This table records the Young's modulus and lattice parameter c obtained for 6 crystals of space group Pmm2 that contain tellurium. All values were calculated with MACE-MPA-0+D3(BJ) in MACE.

```
crystal       Young's modulus (GPa)   c (Å)
Hg8Te6SeS                     32.03  6.3804
BeCd2HgTe4                    37.97  6.3852
Cd8Te6SeS                     32.35  6.3550
ZnCdHg2Te4                    37.08  6.4530
Cd4Hg4Te6SeS                  33.29  6.3694
W3MoTe8                       67.02  6.1164
```

The highest Young's modulus was found for W3MoTe8, at 67.02 GPa. The lowest Young's modulus belonged to Hg8Te6SeS, at 32.03 GPa. Comparing Young's modulus with lattice parameter c for these crystals gave no clear tendency in either direction.